**Crystals of space group Pmm2: calculated volume per atom and formation energy**

The volume per atom and formation energy shown here for 11 crystals of space group Pmm2 were obtained by calculation, with SevenNet-l3i5 as the method and SevenNet as the program. The mean atomic mass in the table is taken from the formula rather than from the calculations.

| crystal | volume per atom (Å³) | mean atomic mass (u) | formation energy (eV/atom) |
|---|---|---|---|
| Mg3Ga2Pt3 | 16.1 | 99.70 | -0.5970 |
| SnPbBi2O6 | 17.4 | 83.99 | -1.1471 |
| Cu5PdSn2 | 14.8 | 82.70 | -0.1070 |
| AlIn5As4P2 | 27.5 | 80.23 | -0.2896 |
| Be2Cd2TeSe3 | 24.6 | 75.92 | -0.5948 |
| TiPbSeO2 | 18.6 | 73.21 | -1.6919 |
| ZrTi2Pb3O9 | 14.5 | 63.50 | -2.3511 |
| ZrHfGe2O8 | 10.4 | 45.25 | -2.1583 |
| Zr2HfTiO8 | 11.2 | 44.73 | -3.2176 |
| Zr2HfSiO8 | 10.9 | 43.08 | -2.8943 |
| TiNbN2 | 10.5 | 42.20 | -1.2747 |

The volume per atom spans from 10.4 Å³ for ZrHfGe2O8 up to 27.5 Å³ for AlIn5As4P2. If we compare the mean atomic mass with the volume per atom, we find that the two rise together for the most part. Mg3Ga2Pt3 does not fit this tendency: its mean atomic mass is higher than that of AlIn5As4P2 (99.70 u against 80.23 u), yet its volume per atom is smaller (16.1 Å³ against 27.5 Å³). Likewise, when we compare Cu5PdSn2 with TiPbSeO2, Cu5PdSn2 has the higher mean atomic mass of the two, at 82.70 u versus 73.21 u, whereas its volume per atom, 14.8 Å³, is smaller than that of TiPbSeO2, which is 18.6 Å³. Averaged over the 3 crystals that contain hafnium, the volume per atom comes to 10.8 Å³. For the remaining crystals the mean is 18.0 Å³.